Table of minimum optical phonon frequency and density for crystals that contain tin

The table covers 7 crystals that contain tin. Their minimum optical phonon frequency and density were not measured but calculated, using SevenNet-0 as implemented in SevenNet.

| crystal | min. optical phonon at Γ (cm⁻¹) | density (g/cm³) |
|---|---|---|
| Sr2HfSnO6 (I4/m) | -80 | 6.8 |
| Cd2SnTe2Se (Imm2) | 15 | 6.6 |
| BaSnO2F2 (R3m) | 64 | 5.9 |
| GeSn5N8 (Pm) | 55 | 5.6 |
| CoNi2Sn6 (I4/mmm) | 42 | 8.0 |
| ZrSnPb2O6 (I4mm) | -73 | 8.2 |
| TiSiSn2O8 (Cmm2) | 128 | 5.6 |

Where the minimum optical phonon frequency was higher, the density was mostly lower. Not every pair followed it. BaSnO2F2 had a higher minimum optical phonon frequency than GeSn5N8 (64 cm⁻¹ against 55 cm⁻¹), but a density of 5.9 g/cm³, which was higher than the 5.6 g/cm³ of GeSn5N8.

Negative values in the phonon table marked imaginary frequencies. A structure with one of these was not stable as given.